For this table I ran GPAW 26.7.0 with r2SCAN on 7 films with (100) faces and took their ionisation energy, surface energy and band gap from the output.

\begin{tabular}{lrrrrr}
\hline
crystal & crystal structure & film & ionisation energy (eV) & surface energy (J/m²) & band gap (eV) \\
\hline
SiO2(100) & rutile & 8.4 Å & 9.067 & 1.309 & 5.665 \\
HfO2(100) & rutile & 12.0 Å & 8.020 & 1.537 & 4.612 \\
GeO2(100) & rutile & 8.9 Å & 8.843 & 1.226 & 2.876 \\
InCl(100) & Cmcm & 4.3 Å & 5.760 & 0.119 & 2.861 \\
MgCd2S3(100) & Pmn2\_1 & 8.2 Å & 6.447 & 0.523 & 2.598 \\
BaCdPF(100) & P4/nmm & 8.7 Å & 3.713 & 0.723 & 1.429 \\
KMgBi(100) & P4/nmm & 4.9 Å & 3.091 & 0.390 & 1.101 \\
\hline
\end{tabular}

I see a general trend: a higher ionisation energy usually comes with a larger band gap. GeO2(100) and HfO2(100) don't fit the trend. Although GeO2(100) has the higher ionisation energy (8.843 eV versus 8.020 eV), its band gap is smaller: 2.876 eV against 4.612 eV. I get the highest ionisation energy for SiO2(100) (9.067 eV) and the lowest ionisation energy for KMgBi(100) (3.091 eV).